### Results for oxygen interstitials: maximum shift of a host atom and defect formation energy

For 11 oxygen interstitials, the maximum shift of a host atom and defect formation energy were calculated with SevenNet-0, using SevenNet. The values are collected below.

```
crystal    crystal structure                            defect  max. shift of a host atom (Å)  defect formation energy (eV)
GdPtBi          half-Heusler  O interstitial, cell of 25 atoms                          0.468                         -1.83
YHg                CsCl type  O interstitial, cell of 33 atoms                          0.778                         -3.00
PdPtGe2               Pmn2_1  O interstitial, cell of 33 atoms                          0.470                         -0.04
Mg2SiSnO6                 R3  O interstitial, cell of 41 atoms                          0.686                          2.23
ZrHfO4                I4_1md  O interstitial, cell of 25 atoms                          0.708                          1.32
ZrHf2CN2               P-3m1  O interstitial, cell of 25 atoms                          0.257                         -0.73
TaNbCN                   R3m  O interstitial, cell of 29 atoms                          0.386                          0.16
Zn                       hcp  O interstitial, cell of 37 atoms                          0.408                         -0.65
CsAgC2              P4_2/mmc  O interstitial, cell of 33 atoms                          0.685                         -1.65
LiTaO3                   R3c  O interstitial, cell of 41 atoms                          0.776                          1.74
Hf2SnC              P6_3/mmc  O interstitial, cell of 33 atoms                          0.448                         -3.01
```

The maximum shift of a host atom ranges from 0.257 Å for the O interstitial in ZrHf2CN2 up to 0.778 Å for the O interstitial in YHg. There is no clear connection here between the maximum shift of a host atom and the defect formation energy. For the O interstitial in YHg the maximum shift of a host atom is 0.778 Å and the defect formation energy -3.00 eV. For the O interstitial in LiTaO3 the maximum shift of a host atom is about the same, 0.776 Å, but the defect formation energy is 1.74 eV. Averaged over the 3 crystals that contain oxygen, the maximum shift of a host atom is 0.723 Å. Over the rest it is 0.487 Å.

The energies listed are for neutral defects, where atoms are exchanged with the pure elements.